Calculated formation energy and density for crystals of space group C2/m that contain molybdenum

Below you will find 18 crystals of space group C2/m that contain molybdenum. Their formation energy and density were calculated with PBEsol, and VASP 6.6.1 was the program used. The mean atomic mass in the table is not a calculated result. It follows directly from the chemical formula.

| crystal | formation energy (eV/atom) | density (g/cm³) | mean atomic mass (u) |
|---|---|---|---|
| W4Mo | -0.005 | 17.638 | 166 |
| CoWMo2 | 0.175 | 12.625 | 109 |
| TaNbMo2 | -0.094 | 11.843 | 116 |
| WMo3N4 | -0.583 | 11.127 | 66 |
| Ta2Nb2Mo2C3 | -0.455 | 10.824 | 86 |
| Nb3Mo5 | -0.085 | 9.819 | 95 |
| ZrHfMo4N6 | -0.867 | 9.616 | 61 |
| TaV2MoC4 | -0.401 | 9.131 | 53 |
| CrMo5N6 | -0.626 | 8.962 | 51 |
| V3Ni8Mo | -0.227 | 8.864 | 60 |
| Ti3Mo5 | -0.104 | 8.426 | 78 |
| MoAs2 | -0.311 | 8.195 | 82 |
| ZrMoN2 | -1.103 | 8.120 | 54 |
| MgAlMo4 | 0.093 | 7.580 | 73 |
| Al3WMo2O12 | -2.533 | 5.992 | 36 |
| Ti5MoC6 | -0.819 | 5.696 | 34 |
| TiMoSi4 | -0.560 | 5.217 | 43 |
| Mo2S3O3 | -0.991 | 3.756 | 42 |

A quick scan shows that the density ranges from 3.756 g/cm³ for Mo2S3O3 up to 17.638 g/cm³ for W4Mo. As a general pattern, the mean atomic mass tends to be higher where the density is higher. Some crystals may not follow it.

Looking closely, TaV2MoC4 and MgAlMo4 do not fit the pattern. The density is 9.131 g/cm³ for TaV2MoC4 and 7.580 g/cm³ for MgAlMo4, while the mean atomic mass is 53 u for TaV2MoC4 and 73 u for MgAlMo4, so the mean atomic mass of TaV2MoC4 is lower. Although the atoms of MgAlMo4 are heavier than those of TaV2MoC4, they take up more room (15.885 Å³ against 9.703 Å³ per atom). Density is mean atomic mass over volume per atom, and here the larger volume outweighs the larger mass, so MgAlMo4 is less dense. A second exception appears when we compare ZrHfMo4N6 with MoAs2. Of the two, ZrHfMo4N6 has the higher density (9.616 g/cm³ against 8.195 g/cm³), yet its mean atomic mass is lower than that of MoAs2 (61 u against 82 u). The atoms of MoAs2 are heavier, yet MoAs2 is the less dense of the two. The reason is that they take up more room: 16.602 Å³ per atom against 10.614 Å³ for ZrHfMo4N6. Density is mean atomic mass divided by volume per atom, so the extra volume more than makes up for the extra mass. On average, the density is 11.846 g/cm³ for the 4 crystals that contain tungsten and 8.289 g/cm³ for the remaining ones.